Listed here are 18 crystals that contain niobium with their volume per atom, density and formation energy. The values were calculated with PBEsol, using VASP 6.6.1. The column of mean atomic mass is fixed by the formula of each crystal and is not a computed result.

\begin{tabular}{lrrrrr}
\hline
crystal & structure & mean atomic mass (u) & volume per atom (Å³) & density (g/cm³) & formation energy (eV/atom) \\
\hline
NbW3 & R-3m & 161.1 & 16.5 & 16.2 & 0.47 \\
NbReW & Cmme & 154.3 & 15.8 & 16.2 & -0.06 \\
Sc2Nb2CuAu & Cm & 89.4 & 17.7 & 8.4 & -0.13 \\
Ti3Nb3SnSb & R3 & 82.8 & 17.6 & 7.8 & -0.34 \\
Nb3Cu4 & I4/mmm & 76.1 & 14.3 & 8.8 & 0.16 \\
HfNbCN & R3m & 74.4 & 11.3 & 11.0 & -1.27 \\
NbZnNi2 & P4/mmm & 68.9 & 12.6 & 9.0 & -0.25 \\
TaNb2CN2 & Imm2 & 67.8 & 10.7 & 10.5 & -1.04 \\
Nb2C & P-31m & 65.9 & 13.7 & 8.0 & -0.57 \\
Ta2NbTl3B2O12 & Amm2 & 64.1 & 13.4 & 8.0 & -2.34 \\
TaNb2VN4 & P4/mmm & 59.2 & 10.1 & 9.7 & -1.15 \\
Ti9Nb & P-6m2 & 52.4 & 16.8 & 5.2 & 0.03 \\
TaNb2V3N6 & P-6 & 50.3 & 10.3 & 8.1 & -1.28 \\
ZrNb4CrN6 & P3m1 & 49.9 & 10.3 & 8.0 & -1.22 \\
ZrNbSi4 & Amm2 & 49.4 & 15.5 & 5.3 & -0.62 \\
Nb2ZnCdO7 & C2 & 43.2 & 14.3 & 5.0 & -2.20 \\
Ti3Nb2N5 & Immm & 39.9 & 9.8 & 6.8 & -1.67 \\
NbSi3O8 & Cmmm & 25.4 & 8.8 & 4.8 & -2.05 \\
\hline
\end{tabular}

The volume per atom ranges from 8.8 Å³ for NbSi3O8 to 17.7 Å³ for Sc2Nb2CuAu. Crystals with a larger volume per atom tend to have a higher formation energy as well, although the relation is not strict. Compared with TaNb2VN4, Ta2NbTl3B2O12 has the larger volume per atom (13.4 Å³ against 10.1 Å³) and yet the lower formation energy (-2.34 eV/atom against -1.15 eV/atom). The 6 crystals that contain nitrogen have a mean volume per atom of 10.4 Å³, against 14.8 Å³ for the others.